Surface energy, work function and band gap across films with (110) faces that contain indium

Here are 12 films with (110) faces that contain indium with their surface energy, work function and band gap. These values come from PBE calculations run in Quantum ESPRESSO.

| crystal | crystal structure | film | surface energy (J/m²) | work function (eV) | band gap (eV) |
|---|---|---|---|---|---|
| MnInNi2(110) | Heusler | 4.3 Å | 1.268 | 4.328 | 0.00 |
| ScInN2(110) | P4/mmm | 6.9 Å | 0.884 | 3.852 | 0.00 |
| InAuPdPt(110) | Pmm2 | 7.1 Å | 0.869 | 4.814 | 0.00 |
| In2Ni3Bi2(110) | C2/m | 7.9 Å | 0.796 | 4.118 | 0.00 |
| LiInCdNi(110) | F-43m | 4.5 Å | 0.776 | 3.767 | 0.00 |
| Al4In(110) | I4/mmm | 6.3 Å | 0.659 | 4.278 | 0.00 |
| InNi2Sn(110) | Heusler | 9.0 Å | 0.588 | 4.411 | 0.00 |
| Li3In(110) | Fm-3m | 4.7 Å | 0.559 | 3.129 | 0.00 |
| In(110) | fcc | 11.8 Å | 0.398 | 3.864 | 0.00 |
| In3Sn2(110) | C2/m | 9.2 Å | 0.314 | 3.926 | 0.00 |
| InBi(110) | zinc blende | 14.5 Å | 0.257 | 4.134 | 0.00 |
| GaInSe2(110) | P4/mmm | 5.8 Å | 0.129 | 4.446 | 0.00 |

Sorting by surface energy doesn't put the work function values in any recognisable order for this table. ScInN2(110) and InAuPdPt(110) have nearly the same surface energy (0.884 J/m² and 0.869 J/m²), but their work function differs clearly: 3.852 eV against 4.814 eV.

The surface energy ranges from 0.129 J/m² for GaInSe2(110) up to 1.268 J/m² for MnInNi2(110). Averaged over the 4 crystals that contain nickel, the surface energy comes to 0.857 J/m², compared with 0.509 J/m² for the remaining ones.